We calculate the density and mean nearest-neighbour distance of 9 crystals of space group P4mm with r2SCAN in the unnamed plane-wave code, and the following table reports the results. The calculations do not produce the mean atomic mass. We obtain it from the formula.

| crystal | density (g/cm³) | mean nearest-neighbour distance (Å) | mean atomic mass (u) |
|---|---|---|---|
| Na2Ag2TeSe | 5.5 | 2.91 | 78.0 |
| NbAlRhW | 10.9 | 2.69 | 101.7 |
| LaYGa4Pt4 | 11.3 | 2.64 | 128.7 |
| NbAlPtRu | 11.6 | 2.62 | 104.0 |
| TiAlRhRu | 8.3 | 2.61 | 69.7 |
| Al6Ni2PtRh3 | 8.4 | 2.54 | 65.3 |
| HfTi3CN3 | 7.6 | 2.10 | 47.0 |
| CaTiO3 | 3.8 | 1.98 | 27.2 |
| CoBiO3 | 9.4 | 1.97 | 63.2 |

For the mean nearest-neighbour distance, Na2Ag2TeSe marks the upper end of the table at 2.91 Å, and CoBiO3 marks the lower end at 1.97 Å. Crystals with a higher mean atomic mass mostly have a larger mean nearest-neighbour distance as well. Compare LaYGa4Pt4 with Na2Ag2TeSe. The mean atomic mass of LaYGa4Pt4 is higher (128.7 u against 78.0 u), while its mean nearest-neighbour distance is smaller (2.64 Å against 2.91 Å).